### Point defects in crystals that contain boron: maximum shift of a host atom, maximum atomic spin moment and outward shift of the neighbours

For 20 point defects in crystals that contain boron, the maximum shift of a host atom, maximum atomic spin moment and outward shift of the neighbours given below were calculated at the PBEsol level using VASP.

| crystal | crystal structure | defect | max. shift of a host atom (Å) | max. spin moment of an atom (μB) | mean outward shift of neighbours (Å) |
|---|---|---|---|---|---|
| BPO4 | I-4 | P vacancy, cell of 29 atoms | 0.311 | 0.19 | -0.1 |
| B6PN5 | R3 | B-on-P antisite, cell of 48 atoms | 0.112 | 0.47 | -0.1 |
| CoNiB | Fmmm | Ni vacancy, −2.4% biaxial strain in the (100) plane, cell of 23 atoms | 0.155 | 0.65 | 0.0 |
| MnB2 | P6/mmm | Mn vacancy, cell of 23 atoms | 0.048 | 2.24 | 0.0 |
| FeNiB2 | C2/m | Fe-on-Ni antisite, cell of 24 atoms | 0.059 | 0.76 | 0.0 |
| Fe3CoB4 | Amm2 | B vacancy (site 1 of 3), cell of 23 atoms | 0.049 | 1.91 | 0.0 |
| Fe2B | I4/mcm | B vacancy, cell of 23 atoms | 0.047 | 1.85 | 0.0 |
| Li3BS3 | Pnma | Li vacancy (site 2 of 2), cell of 27 atoms | 0.116 | 0.17 | 0.0 |
| BP | wurtzite | P vacancy, cell of 47 atoms | 0.114 | 0.25 | 0.1 |
| BN | Cmc2_1 | B vacancy, −3% biaxial strain in the (10-10) plane, cell of 31 atoms | 0.142 | 0.43 | 0.1 |
| B3BiO6 | C2 | B vacancy (4-fold site), cell of 29 atoms | 0.281 | 0.61 | 0.1 |
| Mg3B2O6 | Pnnm | Mg vacancy (site 1 of 2), cell of 43 atoms | 0.164 | 0.21 | 0.1 |
| AlB5N6 | R3 | B vacancy (site 1 of 3), cell of 47 atoms | 0.369 | 0.23 | 0.1 |
| CrBO3 | R-3c | Cr vacancy, cell of 39 atoms | 0.213 | 2.71 | 0.2 |
| Al3BN4 | P-42m | Al vacancy (site 2 of 2), +2.4% biaxial strain in the (001) plane, cell of 31 atoms | 0.209 | 0.42 | 0.2 |
| AlInB4N6 | Cm | B vacancy (site 2 of 4), cell of 35 atoms | 0.639 | 0.23 | 0.3 |
| AlGa2BN4 | Pm | B vacancy, cell of 31 atoms | 0.518 | 0.44 | 0.4 |
| AlBN2 | P-4m2 | B vacancy, cell of 63 atoms | 0.419 | 0.35 | 0.4 |
| AlBAs2 | I2_12_12_1 | As vacancy (site 3 of 3), cell of 31 atoms | 0.580 | 0.14 | 0.4 |
| RbMgBO3 | P6_3/mmc | Mg vacancy, cell of 35 atoms | 0.557 | 0.11 | 0.5 |

The maximum shift of a host atom ranges from 0.047 Å for the B vacancy in Fe2B to 0.639 Å for the B vacancy in AlInB4N6. Outward shift of the neighbours and maximum shift of a host atom broadly go together in this set, with a larger outward shift of the neighbours usually matched by a larger maximum shift of a host atom. The tendency does not hold for the P vacancy in BP compared with the P vacancy in BPO4. Although the outward shift of the neighbours of the P vacancy in BP is larger, 0.1 Å as opposed to -0.1 Å, its maximum shift of a host atom of 0.114 Å is smaller than the 0.311 Å of the P vacancy in BPO4. The 6 crystals that contain aluminium have a mean maximum shift of a host atom of 0.456 Å, compared with 0.169 Å for the rest.